## Calculated outward shift of the neighbours and maximum shift of a host atom for point defects in crystals that contain tellurium

This table holds outward shift of the neighbours and maximum shift of a host atom for 13 point defects in crystals that contain tellurium, each obtained from r2SCAN+rVV10 calculations run in VASP.

\begin{tabular}{lrrrr}
\hline
crystal & crystal structure & defect & mean outward shift of neighbours (Å) & max. shift of a host atom (Å) \\
\hline
TaWTeS3 & P3m1 & Te vacancy, cell of 23 atoms & -0.1 & 0.11 \\
PtTe & R-3m & Te vacancy, cell of 27 atoms & 0.0 & 0.26 \\
TiMoTe4 & P-6m2 & Te-on-Ti antisite, cell of 24 atoms & 0.2 & 0.36 \\
VMo3Te7Se & P3m1 & Mo vacancy (site 2 of 3), cell of 35 atoms & -0.1 & 0.07 \\
MoTe2 & P6\_3/mmc & Mo vacancy, cell of 23 atoms & -0.1 & 0.08 \\
Mo4TeSe5S2 & P3m1 & Mo-on-Se antisite (site 3 of 5), cell of 36 atoms & -0.1 & 0.12 \\
WMo3Te5S3 & Cm & Mo vacancy (site 1 of 3), cell of 23 atoms & 0.0 & 0.44 \\
TiMo3Te6Se2 & P3m1 & Mo vacancy (site 3 of 3), cell of 35 atoms & -0.1 & 0.08 \\
WTe2 & P6\_3/mmc & W vacancy, cell of 23 atoms & 0.0 & 0.33 \\
MoTeSe & P6\_3mc & Mo vacancy, cell of 23 atoms & 0.0 & 0.14 \\
ScGeBi3Te7 & P3m1 & Bi vacancy (site 2 of 3), cell of 35 atoms & 0.0 & 0.20 \\
Mo2TeSe2S & P3m1 & Mo vacancy (next to 3 S and 3 Se), cell of 23 atoms & 0.0 & 0.13 \\
HfMoTeSe3 & P3m1 & Se-on-Hf antisite, cell of 24 atoms & 0.1 & 0.22 \\
\hline
\end{tabular}

The maximum shift of a host atom ranges from 0.07 Å for the Mo vacancy in VMo3Te7Se to 0.44 Å for the Mo vacancy in WMo3Te5S3. Crystals with a larger maximum shift of a host atom mostly have a larger outward shift of the neighbours as well. Counterexample: the Mo vacancy in WMo3Te5S3, maximum shift of a host atom 0.44 Å, outward shift of the neighbours 0.0 Å, against the Se-on-Hf antisite in HfMoTeSe3, maximum shift of a host atom 0.22 Å, outward shift of the neighbours 0.1 Å. The maximum shift of a host atom is larger for the Mo vacancy in WMo3Te5S3, the outward shift of the neighbours smaller. For the remaining entries the mean maximum shift of a host atom is 0.25 Å, against 0.13 Å for the 6 that contain selenium.